Computed Poisson's ratio and transverse speed of sound for crystals that contain mercury

The table that follows gathers 13 crystals that contain mercury together with their Poisson's ratio and transverse speed of sound. The values are not measured but calculated, with PET-OMAD-S as implemented in UPET.

<table>
<tr><th>crystal</th><th>Poisson's ratio</th><th>transverse speed of sound (km/s)</th></tr>
<tr><td>HgZnTe2 (P6_3mc)</td><td>0.3463</td><td>1.5</td></tr>
<tr><td>BeHgS2 (P6_3mc)</td><td>0.3097</td><td>2.2</td></tr>
<tr><td>Li2HgSiSe4 (Ama2)</td><td>0.3401</td><td>1.6</td></tr>
<tr><td>CdHgAs2P2 (C2)</td><td>0.3019</td><td>1.8</td></tr>
<tr><td>ZnHg3Se4 (P-43m)</td><td>0.3564</td><td>1.5</td></tr>
<tr><td>Zn3Hg2SeS4 (Imm2)</td><td>0.3401</td><td>2.0</td></tr>
<tr><td>ZnHgSiSe2S2 (P-4)</td><td>0.2779</td><td>1.9</td></tr>
<tr><td>Al2HgTe4 (P-42m)</td><td>0.2985</td><td>1.6</td></tr>
<tr><td>ZnHgSiSe2S2 (C2)</td><td>0.2793</td><td>2.0</td></tr>
<tr><td>ZnCd4HgTe6 (Pm)</td><td>0.3432</td><td>1.5</td></tr>
<tr><td>MgZnHgTe3 (Imm2)</td><td>0.3474</td><td>1.5</td></tr>
<tr><td>MgCdHgSe3 (P3m1)</td><td>0.3769</td><td>1.5</td></tr>
<tr><td>Cd3HgTe4 (P-43m)</td><td>0.3594</td><td>1.4</td></tr>
</table>

- There is a tendency, though not a strict one, for the transverse speed of sound to decrease as the Poisson's ratio increases.
- I note an exception in Zn3Hg2SeS4 and Al2HgTe4. Although Zn3Hg2SeS4 has a higher Poisson's ratio (0.3401) than Al2HgTe4 (0.2985), its transverse speed of sound of 2.0 km/s is higher than the 1.6 km/s found for Al2HgTe4.
- Likewise, BeHgS2 has a higher Poisson's ratio than ZnHgSiSe2S2 (P-4), at 0.3097 against 0.2779, while its transverse speed of sound of 2.2 km/s is nonetheless higher than the value of 1.9 km/s for ZnHgSiSe2S2 (P-4).
- The Poisson's ratio ranges from 0.2779 for ZnHgSiSe2S2 (P-4) to 0.3769 for MgCdHgSe3.